Calculated effective electron mass, effective hole mass and band gap of crystals of three elements

We calculated the effective electron mass, effective hole mass and band gap of 6 crystals of three elements with PBE in VASP 6.6.1 and list the results below. The crystal structures had been relaxed beforehand with LDA. The mean atomic mass is not a calculated result but follows directly from the chemical formula.

```
crystal    structure  mean atomic mass (u)  electron mass (mₑ)  hole mass (mₑ)  band gap (eV)
Ga2AsP          P3m1                 61.34                0.18           0.204          0.774
Ga2BP3            Cc                 40.53                0.29           0.284          1.063
B2PN              Cm                 16.65                0.43           0.471          1.071
AlInO3           R3c                 37.96                0.30           2.794          2.729
Si2GeN4           P1                 26.40                0.48           1.477          3.971
Si9Ge3N16         P1                 24.81                0.53           1.469          4.180
```

The effective electron mass ranges from 0.18 mₑ for Ga2AsP to 0.53 mₑ for Si9Ge3N16. Ordered by effective electron mass, the crystals fall roughly into the same order of band gap. B2PN is an exception: its effective electron mass is larger than that of AlInO3 (0.43 mₑ against 0.30 mₑ), yet its band gap is smaller (1.071 eV against 2.729 eV).